Here we collect 11 crystals of space group Cm that contain arsenic. For each one the table gives the volume per atom, shear modulus and bulk modulus, calculated with PET-OMAD-S using UPET.

| crystal | volume per atom (Å³) | shear modulus (GPa) | bulk modulus (GPa) |
|---|---|---|---|
| Al3Ga2Sb3As2 | 26.34 | 30.3 | 54 |
| AlGa2In2SbAs4 | 25.98 | 28.7 | 56 |
| AlIn2AsP2 | 24.47 | 31.3 | 65 |
| TaNb3Bi2As2 | 19.76 | 65.2 | 136 |
| Cd2Sn2AsP3 | 25.83 | 27.1 | 59 |
| Ga3InSbAs3 | 25.51 | 30.1 | 55 |
| AlIn4As3P2 | 25.90 | 28.4 | 61 |
| AlGa3InAs5 | 23.79 | 32.9 | 61 |
| Al6SbAs3P2 | 22.91 | 36.1 | 68 |
| Ba3Pd6Sb2AsP3 | 21.79 | 26.3 | 57 |
| NbAsP | 16.71 | 81.4 | 135 |

The highest shear modulus in the table belongs to NbAsP (81.4 GPa). The lowest shear modulus belongs to Ba3Pd6Sb2AsP3 (26.3 GPa). Crystals with a higher shear modulus tend to have a higher bulk modulus as well, though not in every case. The tendency does not hold for Al3Ga2Sb3As2 and Cd2Sn2AsP3. The shear modulus of Al3Ga2Sb3As2 is 30.3 GPa and that of Cd2Sn2AsP3 is 27.1 GPa, but the bulk modulus of Al3Ga2Sb3As2 (54 GPa) is lower than that of Cd2Sn2AsP3 (59 GPa). Some of these crystals exist only on paper, and calculations of this kind do not show whether they can be made.